# Table of band gaps for crystals that contain nitrogen

The following table covers 8 crystals that contain nitrogen. The band gaps given there were calculated in Quantum ESPRESSO 7.5 with PBEsol. The column for mean atomic mass requires no calculation, since it follows from the formula.

```json
[
  {"crystal": "TiW2CN2", "structure": "P-6m2", "band gap (eV)": 0.0, "mean atomic mass (u)": 75.93},
  {"crystal": "TaWCN", "structure": "P3m1", "band gap (eV)": 0.0, "mean atomic mass (u)": 97.70},
  {"crystal": "Si2GeSn3N8", "structure": "Imm2", "band gap (eV)": 0.9, "mean atomic mass (u)": 42.64},
  {"crystal": "Hf2SiGe3N8", "structure": "R-3m", "band gap (eV)": 2.1, "mean atomic mass (u)": 51.07},
  {"crystal": "ScHf3N4", "structure": "Pm-3m", "band gap (eV)": 0.0, "mean atomic mass (u)": 79.56},
  {"crystal": "Al3In2N5", "structure": "R-3m", "band gap (eV)": 1.8, "mean atomic mass (u)": 38.06},
  {"crystal": "Al4In2As5N", "structure": "P3m1", "band gap (eV)": 0.0, "mean atomic mass (u)": 60.52},
  {"crystal": "YSc2GaN4", "structure": "R3m", "band gap (eV)": 0.4, "mean atomic mass (u)": 38.07}
]
```

There is a general tendency for the band gap to be smaller where the mean atomic mass is higher. For Hf2SiGe3N8 and YSc2GaN4 the tendency is reversed. The mean atomic mass is 51.07 u for Hf2SiGe3N8 and 38.07 u for YSc2GaN4, while the band gap is 2.1 eV and 0.4 eV, so that the band gap of Hf2SiGe3N8 is larger despite its higher mean atomic mass.

Measured band gaps are usually larger than those obtained with PBEsol.